For 6 point defects in crystals that contain aluminium, the table gives the maximum atomic spin moment, maximum gap near the Fermi level and outward shift of the neighbours calculated with PBE in VASP.

| crystal | crystal structure | defect | max. spin moment of an atom (μB) | max. gap near the Fermi level (eV) | mean outward shift of neighbours (Å) |
|---|---|---|---|---|---|
| Al4SbAs3 | P-43m | Sb vacancy, cell of 31 atoms | 0.04 | 0.803 | -0.336 |
| AlF3 | ReO3 type | F vacancy, cell of 31 atoms | 0.08 | 4.812 | -0.023 |
| Al5As4P | R3m | Al vacancy (site 3 of 5), cell of 29 atoms | 0.11 | 0.814 | -0.171 |
| ScAlInN3 | P3m1 | N vacancy (next to 3 In and 3 Sc), cell of 23 atoms | 0.14 | 1.182 | -0.004 |
| AlN | wurtzite | Al vacancy, −1.5% biaxial strain in the (0001) plane, cell of 35 atoms | 0.42 | 3.220 | 0.178 |
| Al2GaInN4 | I-4 | Al vacancy (site 1 of 2), cell of 31 atoms | 0.45 | 0.656 | 0.243 |

Where the maximum atomic spin moment is larger, the outward shift of the neighbours tends to be larger too. Against the tendency, the Al vacancy in Al5As4P has a larger maximum atomic spin moment than the F vacancy in AlF3 (0.11 μB against 0.08 μB) and still an outward shift of the neighbours that is smaller, -0.171 Å against -0.023 Å. The largest outward shift of the neighbours in the table belongs to the Al vacancy in Al2GaInN4 (0.243 Å), the smallest to the Sb vacancy in Al4SbAs3 (-0.336 Å). The 3 crystals that contain nitrogen have a mean outward shift of the neighbours of 0.139 Å, the others one of -0.177 Å.